# Calculated band gaps for crystals of space group Cm

We calculated the band gaps of 12 crystals of space group Cm with r2SCAN, using VASP 6.6.1, and collect the values below. Before these calculations, all structures were relaxed with a different method, PBE. The mean atomic mass column is computed from the chemical formula alone.

```
crystal      band gap (eV)  mean atomic mass (u)
Al2BN3               4.890                 17.80
ZrTi3O8              3.240                 30.23
AlGaInN3             1.553                 42.26
LaY5O9               4.375                 48.50
Si6Ge2Sn3C           0.000                 56.83
Hf2Ta3MoC6           0.000                 88.99
K4AgAuBiSb           1.320                 99.00
In4Te2SeS            0.635                103.19
Ge2Sn2Te3Se          0.545                105.56
GeSn2Te2Se           0.474                107.37
SrHfSb6              0.000                124.58
Ba3SrPb4             0.000                166.05
```

The band gap and the mean atomic mass tend to move in opposite directions. Where the band gap is larger, the mean atomic mass is mostly lower. Compare Ge2Sn2Te3Se and Si6Ge2Sn3C: the band gap is 0.545 eV for Ge2Sn2Te3Se and 0.000 eV for Si6Ge2Sn3C, while the mean atomic mass is 105.56 u and 56.83 u. Against the tendency, the mean atomic mass of Ge2Sn2Te3Se is higher.